Carbon-doped crystals compared by change in volume per atom, substitution energy, density of states near the Fermi level and distance to the site's neighbours

For 6 carbon-doped crystals, the table gives the change in volume per atom, substitution energy, density of states near the Fermi level and distance to the site's neighbours as calculated with PBEsol in the unnamed code.

| crystal | crystal structure | defect | change in volume (%) | substitution energy (eV) | DOS within 0.4 eV of the Fermi level (states/eV per atom) | mean distance to neighbours (Å) |
|---|---|---|---|---|---|---|
| Hf6O | P-31c | C-doped, cell of 42 atoms | 0.4 | 3.91 | 0.6 | 2.241 |
| ZrHfTiN3 | Imm2 | C-doped, cell of 30 atoms | 0.5 | 1.67 | 0.4 | 2.204 |
| Mo5Si3 | I4/mcm | C-doped, cell of 32 atoms | -1.7 | 3.06 | 0.7 | 2.466 |
| AlMoB | Cmcm | C-doped, cell of 30 atoms | -0.4 | 2.47 | 0.2 | 1.747 |
| Sc3GeN2 | P6_3/mmc | C-doped, cell of 36 atoms | 0.8 | 2.85 | 0.2 | 2.235 |
| Zr4O | R-3 | C-doped, cell of 30 atoms | 0.7 | 4.08 | 0.7 | 2.251 |

The data show a broad trend in which the distance to the site's neighbours is larger where the density of states near the Fermi level is higher. Compared with C-doped Sc3GeN2, C-doped ZrHfTiN3 has a higher density of states near the Fermi level (0.4 states/eV per atom against 0.2 states/eV per atom) but a smaller distance to the site's neighbours (2.204 Å against 2.235 Å), contrary to the trend.